Calculated density and volume per atom of crystals of space group Pm-3m

Using r2SCAN+SOC as implemented in the unnamed plane-wave code, we computed the density and volume per atom of 15 crystals of space group Pm-3m. The table below summarizes these values. The mean atomic mass is included for reference and is obtained from the formula alone, not from the calculations.

```
crystal   mean atomic mass (u)  density (g/cm³)  volume per atom (Å³)
TaNb3C4                     63             9.40                 11.21
Ga4PN3                      44             6.39                 11.42
Hf3InN4                     88            12.22                 11.99
Zr3TaC4                     63             8.36                 12.48
CaCd3O4                     55             6.95                 13.17
Cd3HgO4                     75             9.35                 13.36
Ga4P3N                      48             5.30                 15.11
Hf4O                       146            13.38                 18.12
Zr4O                        76             6.72                 18.82
La3InO                     110             6.91                 26.30
La3YO                      104             6.19                 28.01
Sr3BiN                      97             5.66                 28.48
La4BiSb3                   141             6.59                 35.59
Sr3BiP                     101             4.37                 38.25
Sr3BiAs                    109             4.51                 40.25
```

The density ranges from 4.37 g/cm³ for Sr3BiP up to 13.38 g/cm³ for Hf4O. The density and the volume per atom largely run against each other, so a higher density mostly comes with a smaller volume per atom. Compare Hf4O with Ga4PN3. The density is higher for Hf4O (13.38 g/cm³ against 6.39 g/cm³), but the volume per atom of Hf4O is larger (18.12 Å³ against 11.42 Å³). Although Hf4O has the larger volume per atom, it is the denser of the two, because its atoms are heavier on average, at 146 u against 44 u for Ga4PN3. The same kind of exception also appears for La4BiSb3 and Ga4P3N, where the higher density belongs to La4BiSb3 (6.59 g/cm³ against 5.30 g/cm³) and yet the volume per atom of La4BiSb3 is larger, at 35.59 Å³ compared with 15.11 Å³ for Ga4P3N. Density is the mean atomic mass divided by the volume per atom, so La4BiSb3 can be denser than Ga4P3N while taking up more room per atom. Its atoms average 141 u, compared with 48 u for Ga4P3N. The mean density is 4.85 g/cm³ among the 3 crystals that contain strontium and 8.15 g/cm³ among the rest. Zr4O and La4BiSb3 have nearly the same density (6.72 g/cm³ and 6.59 g/cm³), but their volume per atom differs clearly, at 18.82 Å³ and 35.59 Å³.